### Surface energy, work function and density of states near the Fermi level of films with (100) faces

The table lists the surface energy, work function and density of states near the Fermi level of 7 films with (100) faces. All values were calculated with PBE in CP2K 2026.2.

```
crystal        crystal structure    film  surface energy (J/m²)  work function (eV)  DOS within 0.2 eV of the Fermi level (states/eV per atom)
CsRb(100)                 P4/mmm  10.4 Å                    0.1               2.110                                                       1.04
TiSi2(100)                  Fddd   6.0 Å                    2.1               4.043                                                       0.69
TiAl2(100)                  Cmmm   5.9 Å                    1.8               4.363                                                       0.69
VAl3(100)                 I4/mmm   3.8 Å                    1.9               4.490                                                       1.24
NiPdSi2(100)              Pmn2_1   5.1 Å                    1.4               4.571                                                       0.38
MoP2(100)                   C2/m  14.9 Å                    1.5               4.637                                                       0.35
NiRu2Si6(100)               Immm   7.7 Å                    1.3               4.907                                                       0.42
```

The density of states near the Fermi level ranges from 0.35 states/eV per atom for MoP2(100) to 1.24 states/eV per atom for VAl3(100). There is a negative tendency. Where the work function is larger, the density of states near the Fermi level is mostly lower. Not every pair fits. For VAl3(100) the work function is 4.490 eV and the density of states near the Fermi level is 1.24 states/eV per atom. For TiSi2(100) they are 4.043 eV and 0.69 states/eV per atom. The density of states near the Fermi level of VAl3(100) is higher, although its work function is larger. The work function is almost equal for VAl3(100) (4.490 eV) and NiPdSi2(100) (4.571 eV). The density of states near the Fermi level is not: 1.24 states/eV per atom against 0.38 states/eV per atom.